**Mean nearest-neighbour distance, minimum optical phonon frequency and Young's modulus across a set of crystals of space group P-6m2 that contain arsenic**

Here are the mean nearest-neighbour distance, minimum optical phonon frequency and Young's modulus I got for 10 crystals of space group P-6m2 that contain arsenic. All values were calculated in UPET 0.3.1 with PET-OMAD-S.

```
crystal	mean nearest-neighbour distance (Å)	min. optical phonon at Γ (cm⁻¹)	Young's modulus (GPa)
CsSr2AsI2	3.34	41.85	28.99
RbSr2AsI2	3.31	45.70	30.31
KSr2AsI2	3.28	45.35	31.14
MgCdAsCl	2.62	50.76	42.68
BaPdAs	2.81	71.79	51.21
K2Be2BiAs	2.73	44.56	58.61
GaIr2As	2.53	84.99	131.72
Mo2SbAs	2.58	151.88	219.28
TaWMoAs3	2.55	56.30	252.29
Mo2AsP	2.46	181.30	266.78
```

Mo2AsP had the highest minimum optical phonon frequency in the table (181.30 cm⁻¹), and CsSr2AsI2 had the lowest minimum optical phonon frequency (41.85 cm⁻¹). There was a general tendency for a larger mean nearest-neighbour distance to go with a lower minimum optical phonon frequency.

RbSr2AsI2 and K2Be2BiAs did not fit this. The mean nearest-neighbour distance of RbSr2AsI2 was larger (3.31 Å against 2.73 Å), but its minimum optical phonon frequency was higher, 45.70 cm⁻¹ against 44.56 cm⁻¹. Mo2SbAs and TaWMoAs3 had nearly the same mean nearest-neighbour distance (2.58 Å and 2.55 Å) but clearly different minimum optical phonon frequency: 151.88 cm⁻¹ against 56.30 cm⁻¹. For the 3 crystals that contain molybdenum, the minimum optical phonon frequency averaged 129.83 cm⁻¹, compared with 55.00 cm⁻¹ for the remaining ones. Down one group, the minimum optical phonon frequency did not move consistently in one direction, as the series KSr2AsI2 45.35 cm⁻¹, RbSr2AsI2 45.70 cm⁻¹, CsSr2AsI2 41.85 cm⁻¹ showed.